Calculated values of band gaps follow for 8 crystals that contain aluminium. Method: PBE. Program: CP2K 2026.2. All geometries come from a prior relaxation with PBEsol. Unlike the other columns, mean atomic mass is not a calculated value. It is set by the formula.

| crystal | structure | mean atomic mass (u) | band gap (eV) |
|---|---|---|---|
| Al2GaN3 | Pm | 27.62 | 3.16 |
| AlGa5As3P3 | Pmm2 | 57.77 | 1.30 |
| Al2In2As3P | Cm | 67.42 | 0.87 |
| YScAl2N4 | P2/m | 30.48 | 0.61 |
| Al2NiPt | P4/mmm | 76.93 | 0.00 |
| Al2CoCu | Pmn2_1 | 44.11 | 0.00 |
| TaAlNiCu | P4mm | 82.54 | 0.00 |
| Al2Cu2Au3Pd2 | P3m1 | 109.42 | 0.00 |

Grouped by whether they contain copper: mean band gap is 0.00 eV for the 3 that do and 1.19 eV for those that do not. The trend is negative. Crystals whose band gap is larger usually show a lower mean atomic mass. Compare AlGa5As3P3 and YScAl2N4. Band gap: 1.30 eV and 0.61 eV. Mean atomic mass: 57.77 u and 30.48 u. So AlGa5As3P3 has the larger band gap but the higher mean atomic mass. Al2In2As3P and Al2CoCu are another exception. Al2In2As3P has the larger band gap (0.87 eV against 0.00 eV), but its mean atomic mass is higher (67.42 u against 44.11 u).